Calculations with r2SCAN in the unnamed plane-wave code give the density of states near the Fermi level and distance to the site's neighbours of the 10 point defects in crystals that contain tin listed in the table below.

```
crystal    crystal structure                      defect  DOS within 0.4 eV of the Fermi level (states/eV per atom)  mean distance to neighbours (Å)
Ti2Sn               P6_3/mmc                      25% Sb                                                      0.908                            2.923
Si3Sn                   R-3m  In-doped, cell of 32 atoms                                                      0.079                            2.544
SiGe3Sn2                P3m1                    5.56% In                                                      0.084                            2.592
CuPd2Sn               P4/mmm                    12.5% Pb                                                      0.402                            2.837
Ge7Sn                   Amm2                    14.3% As                                                      0.245                            2.549
Ni3Cu3Sn2               Pmm2  Ag-doped, cell of 32 atoms                                                      0.504                            2.733
Si2GeSn                 P3m1  Bi-doped, cell of 36 atoms                                                      0.154                            2.772
Si2GeSnC2              I-4m2  Ga-doped, cell of 30 atoms                                                      0.184                            2.302
La5Sn3              P6_3/mcm                    16.7% Ga                                                      0.913                            3.530
Au2PdSn3               P-3m1                    16.7% Zn                                                      0.361                            2.793
```

Crystals with a larger distance to the site's neighbours tend to have a higher density of states near the Fermi level as well, though the rule is not without exceptions. Exceptions exist, and SiGe3Sn2 with 5.56% In and Ga-doped Si2GeSnC2 provide one. Although SiGe3Sn2 with 5.56% In has the larger distance to the site's neighbours of the two, 2.592 Å against 2.302 Å, its density of states near the Fermi level of 0.084 states/eV per atom is lower than that of Ga-doped Si2GeSnC2, 0.184 states/eV per atom. The same kind of exception appears when Bi-doped Si2GeSn is set beside Ge7Sn with 14.3% As. Here Bi-doped Si2GeSn has the larger distance to the site's neighbours (2.772 Å, compared with 2.549 Å), and yet its density of states near the Fermi level is lower (0.154 states/eV per atom, compared with 0.245 states/eV per atom). Ag-doped Ni3Cu3Sn2 and Bi-doped Si2GeSn have nearly the same distance to the site's neighbours, 2.733 Å and 2.772 Å, but clearly different density of states near the Fermi level: 0.504 states/eV per atom for Ag-doped Ni3Cu3Sn2 and 0.154 states/eV per atom for Bi-doped Si2GeSn.